Computed work function and density of states near the Fermi level of selected films with (100) faces

This section collects work function and density of states near the Fermi level for 20 films with (100) faces. All values are my own r2SCAN results from GPAW. Before these calculations, I relaxed all structures with PBEsol.

| crystal | crystal structure | film | work function (eV) | DOS within 0.2 eV of the Fermi level (states/eV per atom) |
|---|---|---|---|---|
| K2Au3(100) | Immm | 9.7 Å | 2.9 | 0.16 |
| Ti2WSi6(100) | – | 8 Å, Si at the surface | 4.2 | 0.44 |
| MoGe2(100) | Pnma | 9.5 Å | 4.9 | 0.52 |
| CoSbS(100) | Pmn2_1 | 7.2 Å | 4.9 | 0.56 |
| TiNiSi2(100) | – | 8 Å, Ti at the surface | 4.3 | 0.40 |
| SrPtGe3(100) | I4mm | 4.5 Å | 4.1 | 0.60 |
| ZrHfN2(100) | Pmmn | 6.3 Å | 4.0 | 0.55 |
| AgIrGe2(100) | Pmn2_1 | 3.7 Å | 5.0 | 0.60 |
| Ti2SiGe(100) | C2/m | 4.4 Å | 3.6 | 0.39 |
| Ti2Si3Ge(100) | C2 | 4.2 Å | 4.3 | 0.53 |
| CrWP4(100) | – | 7 Å, W at the surface | 4.6 | 0.50 |
| MoAs2(100) | C2/m | 11.9 Å | 4.6 | 0.54 |
| Cu3Se2(100) | P-42_1m | 6.2 Å | 5.5 | 0.69 |
| HfNi2Si2(100) | I4/mmm | 3.7 Å | 4.5 | 0.52 |
| CoNiSi4(100) | C2/m | 18.5 Å | 5.0 | 0.18 |
| TaNb(100) | – | 10 Å, Nb at the surface | 3.6 | 0.81 |
| Au3Pd(100) | I4/mmm | 8.1 Å | 5.1 | 0.31 |
| HfGeTe(100) | – | 10 Å, Ge at the surface | 4.5 | 0.29 |
| WMoSi4(100) | Cmmm | 6.8 Å | 4.2 | 0.58 |
| WP(100) | I4_1md | 4.8 Å | 4.9 | 0.45 |

There is no evident tendency linking density of states near the Fermi level and work function among these entries. The work function is largest for Cu3Se2(100) and smallest for K2Au3(100).